# Silicon vacancies: outward shift of the neighbours and maximum shift of a host atom

The outward shift of the neighbours and maximum shift of a host atom of 13 silicon vacancies fill the table below. None of these numbers is measured. Tblite 0.8.0 computes them all with GFN1-xTB.

| crystal | crystal structure | defect | mean outward shift of neighbours (Å) | max. shift of a host atom (Å) |
|---|---|---|---|---|
| Si4SnC5 | R3m | Si vacancy (site 4 of 4), cell of 39 atoms | 0.30 | 0.3 |
| NbSi3C4 | R3m | Si vacancy (site 1 of 3), cell of 31 atoms | 0.29 | 0.5 |
| SiGe | Pm | Si vacancy (site 4 of 4), cell of 31 atoms | -0.08 | 0.2 |
| Si3Ge5 | Cm | Si vacancy (site 1 of 6), cell of 31 atoms | -0.10 | 0.1 |
| SiGe5 | Imm2 | Si vacancy, +1% biaxial strain in the (001) plane, cell of 29 atoms | -0.13 | 0.2 |
| SiGe3 | C2/m | Si vacancy, +1% biaxial strain in the (11-20) plane, cell of 31 atoms | -0.14 | 0.2 |
| SiGe7 | P-42m | Si vacancy, −1.5% biaxial strain in the (001) plane, cell of 31 atoms | -0.15 | 0.2 |
| Si7Sn | Pmm2 | Si vacancy (site 3 of 5), cell of 31 atoms | -0.40 | 0.5 |
| Si7Ge3 | Cm | Si vacancy (site 1 of 7), cell of 29 atoms | -0.47 | 1.2 |
| Si5Sn | P3m1 | Si vacancy (site 5 of 5), cell of 23 atoms | -0.48 | 1.2 |
| SiGe2Sn | P3m1 | Si vacancy (next to 3 Ge and 1 Sn), cell of 31 atoms | -0.52 | 2.1 |
| Si2Ge3Sn | P3m1 | Si vacancy (site 2 of 4), cell of 47 atoms | -0.64 | 2.6 |
| SiGeSn2 | P-4m2 | Si vacancy, cell of 31 atoms | -0.69 | 0.7 |

Between the Si vacancy in Si3Ge5, at 0.1 Å, and the Si vacancy in Si2Ge3Sn, at 2.6 Å, lie the maximum shifts of a host atom of all the other crystals. Crystals with a larger outward shift of the neighbours mostly have a smaller maximum shift of a host atom.

Compare the Si vacancy in NbSi3C4 with the Si vacancy in SiGe3. The outward shift of the neighbours is larger for the Si vacancy in NbSi3C4, 0.29 Å against -0.14 Å, and still the maximum shift of a host atom of the Si vacancy in NbSi3C4 is larger: 0.5 Å against 0.2 Å. The mean maximum shift of a host atom reaches 1.2 Å in the 6 crystals that contain tin and 0.4 Å in the remaining crystals.